For 9 crystals of space group P4_12_12, the lattice parameter c, density and volume per atom given below were calculated at the PET-MAD-S 1.6 level using UPET 0.3.1. The values of mean atomic mass derive from the composition, not from the calculations.

| crystal | c (Å) | mean atomic mass (u) | density (g/cm³) | volume per atom (Å³) |
|---|---|---|---|---|
| CO2 | 5.55 | 15 | 3.3 | 7.457 |
| SiO2 | 6.93 | 20 | 2.3 | 14.366 |
| NaAlO2 | 7.05 | 20 | 2.7 | 12.433 |
| KAlO2 | 7.71 | 25 | 2.8 | 14.591 |
| TiO2 | 8.34 | 27 | 1.8 | 24.144 |
| GeO2 | 7.12 | 35 | 3.9 | 14.705 |
| GeF2 | 8.23 | 37 | 3.7 | 16.699 |
| SnF2 | 8.42 | 52 | 4.8 | 18.024 |
| PbF2 | 8.10 | 82 | 7.6 | 17.967 |

The table shows a tendency for lattice parameter c and volume per atom to increase together: where the lattice parameter c is larger, the volume per atom is mostly larger. NaAlO2 and SiO2 run against this tendency. The lattice parameter c of NaAlO2 is larger (7.05 Å against 6.93 Å), yet its volume per atom is smaller (12.433 Å³ against 14.366 Å³). In terms of volume per atom, TiO2 (24.144 Å³) and CO2 (7.457 Å³) mark the two ends of the range.